The data set covers 12 crystals of four elements. Their mean nearest-neighbour distance and bulk modulus are computed values, from PET-OMat-S calculations run in UPET.

```json
[
  {"crystal": "Ca3Ag3As2P", "structure": "P-6", "mean nearest-neighbour distance (Å)": 2.8148, "bulk modulus (GPa)": 61.0},
  {"crystal": "Mg7PbTe2Se6", "structure": "Amm2", "mean nearest-neighbour distance (Å)": 2.6441, "bulk modulus (GPa)": 39.0},
  {"crystal": "ZrWSn2Se8", "structure": "C2/m", "mean nearest-neighbour distance (Å)": 2.6300, "bulk modulus (GPa)": 28.6},
  {"crystal": "Al6Sb3As2P", "structure": "Cm", "mean nearest-neighbour distance (Å)": 2.5004, "bulk modulus (GPa)": 57.2},
  {"crystal": "Ti2Fe8WMo", "structure": "P3m1", "mean nearest-neighbour distance (Å)": 2.4559, "bulk modulus (GPa)": 145.2},
  {"crystal": "Co2SbAsSe2", "structure": "P2_1", "mean nearest-neighbour distance (Å)": 2.4238, "bulk modulus (GPa)": 117.3},
  {"crystal": "Co2Pt2SiGe3", "structure": "Pm", "mean nearest-neighbour distance (Å)": 2.3767, "bulk modulus (GPa)": 154.6},
  {"crystal": "Co2Pd2Si3Ge", "structure": "Pm", "mean nearest-neighbour distance (Å)": 2.3381, "bulk modulus (GPa)": 159.3},
  {"crystal": "Co2NiIrSi8", "structure": "R3m", "mean nearest-neighbour distance (Å)": 2.3226, "bulk modulus (GPa)": 147.1},
  {"crystal": "ZrHf6TiN8", "structure": "Fm-3m", "mean nearest-neighbour distance (Å)": 2.2377, "bulk modulus (GPa)": 251.6},
  {"crystal": "Y2Al3InN6", "structure": "C2/m", "mean nearest-neighbour distance (Å)": 2.1578, "bulk modulus (GPa)": 184.1},
  {"crystal": "TiTaAl2C4", "structure": "C2/m", "mean nearest-neighbour distance (Å)": 2.1560, "bulk modulus (GPa)": 211.2}
]
```

At 251.6 GPa, the bulk modulus of ZrHf6TiN8 is the highest in the table, whereas that of ZrWSn2Se8, at 28.6 GPa, is the lowest. In most cases, the entries with a higher bulk modulus are those with a smaller mean nearest-neighbour distance. One counter-example is Ca3Ag3As2P, whose bulk modulus of 61.0 GPa is higher than the 28.6 GPa of ZrWSn2Se8. Even so, its mean nearest-neighbour distance is larger, at 2.8148 Å compared with 2.6300 Å.